### Table of formation energy, longitudinal speed of sound, Young's modulus and transverse speed of sound, crystals of space group Pm-3m

The table below lists the formation energy, longitudinal speed of sound, Young's modulus and transverse speed of sound of 9 crystals of space group Pm-3m, calculated with r2SCAN in VASP 6.6.1.

| crystal | formation energy (eV/atom) | longitudinal speed of sound (km/s) | Young's modulus (GPa) | transverse speed of sound (km/s) |
|---|---|---|---|---|
| Y3ScP4 | -1.8051 | 6.578 | 157.14 | 3.966 |
| ScMn3S4 | -1.3301 | 6.292 | 128.06 | 3.564 |
| Hf4C3N | -1.4491 | 6.467 | 497.28 | 4.013 |
| HfTi3N4 | -1.9470 | 8.380 | 469.30 | 4.959 |
| Mg3CdO4 | -2.4435 | 7.698 | 241.13 | 4.444 |
| Pb4TeS3 | -0.5701 | 3.522 | 75.93 | 1.988 |
| TiAl3N4 | -1.4682 | 11.277 | 512.17 | 6.968 |
| Mg3ZnO4 | -2.6723 | 8.682 | 295.27 | 5.199 |
| Hg3PbTe4 | -0.1267 | 2.759 | 44.03 | 1.339 |

The longitudinal speed of sound and the formation energy tend to move in opposite directions: where the longitudinal speed of sound is higher, the formation energy is mostly lower. TiAl3N4 and Mg3CdO4 run against this tendency. TiAl3N4 has the higher longitudinal speed of sound of the two (11.277 km/s against 7.698 km/s), yet its formation energy is higher (-1.4682 eV/atom against -2.4435 eV/atom). Hg3PbTe4 shows the highest formation energy, -0.1267 eV/atom, whereas Mg3ZnO4 shows the lowest, -2.6723 eV/atom.